The table below gives the calculated Debye temperature, Poisson's ratio and mean nearest-neighbour distance of 11 crystals that contain silicon, obtained with PET-MAD-S 1.6 in UPET.

```
crystal	structure	elastic Debye temperature (K)	Poisson's ratio	mean nearest-neighbour distance (Å)
Zn4SiGe3N8	P1	569	0.289	1.864
NbSiC2	R3m	644	0.287	1.957
ZrSiN2	P4/mmm	633	0.287	2.233
SiC7	P-43m	1763	0.128	1.632
HfMoSiN	R3m	393	0.323	2.273
Hf2TaSi3C6	P3m1	488	0.294	1.973
TaVSi2	R-3m	404	0.297	2.468
Ti8Si7Ge	Fmmm	454	0.328	2.606
CoSi2	fluorite	502	0.332	2.299
ZrHfSi2C4	Cm	450	0.346	1.954
SiGe5N8	R-3m	835	0.202	1.900
```

At the top end, ZrHfSi2C4 reaches a Poisson's ratio of 0.346, and at the bottom end SiC7 has 0.128. Crystals with a higher Poisson's ratio tend to have a lower Debye temperature. The tendency does not hold for CoSi2 against TaVSi2: the Poisson's ratio is higher for CoSi2 (0.332 against 0.297), whereas its Debye temperature is higher (502 K against 404 K). A second case of this kind involves ZrHfSi2C4 and HfMoSiN: with a Poisson's ratio of 0.346 against 0.323, ZrHfSi2C4 has the higher Poisson's ratio of the two, but a Debye temperature of 450 K, which is higher than the 393 K found for HfMoSiN.